# Computed density of states near the Fermi level, outward shift of the neighbours and defect formation energy for point defects in crystals that contain ruthenium

The table below lists the density of states near the Fermi level, outward shift of the neighbours and defect formation energy of 9 point defects in crystals that contain ruthenium, all calculated with PBEsol in the unnamed code.

| crystal | crystal structure | defect | DOS within 0.4 eV of the Fermi level (states/eV per atom) | mean outward shift of neighbours (Å) | defect formation energy (eV) |
|---|---|---|---|---|---|
| V15Ru | Pm-3m | V vacancy (site 1 of 4), cell of 31 atoms | 1.37 | −0.14 | 2.9 |
| PtRu3 | Imm2 | Pt vacancy, cell of 35 atoms | 1.06 | −0.05 | 2.5 |
| Ga4Ru3 | C2/m | Ga vacancy (7-fold site), cell of 34 atoms | 0.73 | −0.05 | 2.3 |
| LaRu2As2 | I4/mmm | La-on-Ru antisite, cell of 25 atoms | 0.52 | 0.33 | 2.1 |
| Mg2Ga3Ru | R-3m | Mg vacancy, cell of 23 atoms | 0.42 | −0.02 | 1.4 |
| NiPd2RuGe2 | P-4m2 | Ru-on-Ni antisite, cell of 24 atoms | 0.77 | 0.08 | 1.4 |
| Al2NiRu | Heusler | Ru-on-Ni antisite, cell of 32 atoms | 0.27 | −0.01 | −0.5 |
| ZnPdRuPb | P4mm | Zn-on-Pb antisite, cell of 32 atoms | 0.50 | −0.06 | −0.8 |
| CaRuPb2O6 | R-3 | Ca-on-Pb antisite, cell of 30 atoms | 0.36 | −0.04 | −3.8 |

Of all entries, the V vacancy in V15Ru has the highest defect formation energy at 2.9 eV, and the Ca-on-Pb antisite in CaRuPb2O6 has the lowest defect formation energy at −3.8 eV. In most cases, the crystals with a higher density of states near the Fermi level also show a higher defect formation energy. Exceptions exist. For the Ru-on-Ni antisite in NiPd2RuGe2, the density of states near the Fermi level is 0.77 states/eV per atom and the defect formation energy 1.4 eV, for the La-on-Ru antisite in LaRu2As2 they are 0.52 states/eV per atom and 2.1 eV, so the density of states near the Fermi level of the Ru-on-Ni antisite in NiPd2RuGe2 is higher while its defect formation energy is lower.